# Computed mean nearest-neighbour distance and surface energy of films that contain indium

Below you will find mean nearest-neighbour distance and surface energy of 16 films that contain indium. The numbers come from PET-OMat-S calculations run in UPET 0.3.1.

\begin{tabular}{lrrrr}
\hline
crystal & crystal structure & film & mean nearest-neighbour distance (Å) & surface energy (J/m²) \\
\hline
InI(001) & Cmcm & 4.7 Å & 3.209 & 0.08 \\
GaInS3(11-20) & R3c & 6.4 Å & 2.340 & 0.22 \\
MgIn3(111) & Cu3Au type & 8.0 Å & 3.251 & 0.34 \\
AlGaInSb3(11-20) & P3m1 & 4.4 Å & 2.681 & 0.36 \\
Al2InSb3(100) & Imm2 & 4.4 Å & 2.682 & 0.39 \\
AlIn2SbP2(100) & Imm2 & 4.2 Å & 2.473 & 0.43 \\
Ga3In2P5(11-20) & R3m & 4.0 Å & 2.377 & 0.49 \\
In2SeS(100) & Pmn2\_1 & 6.1 Å & 2.503 & 0.49 \\
ScInS2(11-20) & P6\_3/mmc & 9.2 Å & 2.623 & 0.51 \\
AlInSbP(11-20) & R3m & 10.7 Å & 2.490 & 0.52 \\
AlGaIn2P4(11-20) & P3m1 & 6.1 Å & 2.424 & 0.60 \\
YSc2AlInN5(010) & Imm2 & 9.2 Å & 2.189 & 0.81 \\
GaInN2(11-20) & P3m1 & 10.1 Å & 1.981 & 1.20 \\
AlIn4N5(110) & C2/m & 9.1 Å & 2.110 & 1.49 \\
ScInN2(010) & C2/m & 4.9 Å & 2.203 & 2.08 \\
Al2InN3(10-10) & P-3m1 & 5.2 Å & 1.894 & 2.51 \\
\hline
\end{tabular}

MgIn3(111) comes out on top for mean nearest-neighbour distance with 3.251 Å, while Al2InN3(10-10) sits at the bottom with 1.894 Å. In most cases a higher surface energy goes along with a smaller mean nearest-neighbour distance. ScInS2(11-20) goes against this: its surface energy is higher than that of GaInS3(11-20) (0.51 J/m² against 0.22 J/m²), yet its mean nearest-neighbour distance is larger (2.623 Å against 2.340 Å).